Calculations with r2SCAN+rVV10 in VASP 6.6.1 gave the density of states near the Fermi level and work function of 14 films with (100) faces. The table below shows the results. Structure relaxation was done earlier, with PBE.

```
crystal,crystal structure,film,DOS within 0.2 eV of the Fermi level (states/eV per atom),work function (eV)
Zr2Au(100),I4/mmm,6.6 Å,1.03,3.59
BaCuRuAs2(100),I-4m2,8.3 Å,0.57,3.63
ZrHf3N4(100),Imm2,4.7 Å,0.62,3.99
LaCu2Ge2(100),I4/mmm,8.5 Å,0.48,4.05
In2Au(100),P4/nmm,3.5 Å,0.38,4.10
LiCoAs(100),P4/nmm,7.5 Å,0.56,4.24
HfAl3(100),I4/mmm,6.0 Å,0.59,4.47
Ag3Sn(100),Pmmn,4.9 Å,0.52,4.49
TiNiSi2(100),Pmn2_1,3.8 Å,0.58,4.62
Fe2As(100),P4/nmm,3.7 Å,0.73,4.73
Ni2SiGe(100),P2_1,14.0 Å,0.38,4.74
CoPtGe2(100),Pmn2_1,5.4 Å,0.66,4.81
IrMo(100),Pmma,11.1 Å,0.82,4.92
MnCrB8(100),C2/m,8.1 Å,0.23,5.49
```

Of the crystals in the table, Zr2Au(100) has the highest density of states near the Fermi level, at 1.03 states/eV per atom. MnCrB8(100) has the lowest, at 0.23 states/eV per atom. In this table, the density of states near the Fermi level and the work function show no clear relation. A similar density of states near the Fermi level does not mean a similar work function. BaCuRuAs2(100) and TiNiSi2(100) have a density of states near the Fermi level of 0.57 states/eV per atom and 0.58 states/eV per atom, but a work function of 3.63 eV and 4.62 eV.